For 12 point defects in crystals that contain oxygen, the distance to the site's neighbours and change in volume per atom were calculated with PET-OMat-S, using UPET. The results are collected in the following table.

```
crystal      crystal structure                      defect  mean distance to neighbours (Å)  change in volume (%)
ZnAl2O4                 spinel  As-doped, cell of 28 atoms                            2.132                  3.33
Na2Cu2TeO6                C2/m   P-doped, cell of 44 atoms                            2.223                  3.81
SrCu2O3                   Cmmm                     5.56% N                            1.898                  0.03
ZrTiO4                    P2_1  Nb-doped, cell of 24 atoms                            2.090                  1.59
Hf2SiGeO8                  I-4   V-doped, cell of 24 atoms                            2.143                 -2.32
Rb2Hf2O5                P4/mmm  Ba-doped, cell of 36 atoms                            3.212                  0.56
TiO2                      Pnma  Nb-doped, cell of 24 atoms                            1.958                  2.55
ScTaO4                      Pc  Nb-doped, cell of 24 atoms                            2.100                  0.48
Sr2Ca2BiSbO               I4mm  As-doped, cell of 35 atoms                            3.312                 -1.57
Mg2SiGeO6                   R3  Fe-doped, cell of 40 atoms                            1.987                  0.83
Rh2WO6                P4_2/mnm  Cr-doped, cell of 36 atoms                            2.000                 -1.12
CaV2O5                    Pmmn  Fe-doped, cell of 32 atoms                            1.791                  0.48
```

Between the change in volume per atom and the distance to the site's neighbours, no clear relation could be made out for these crystals.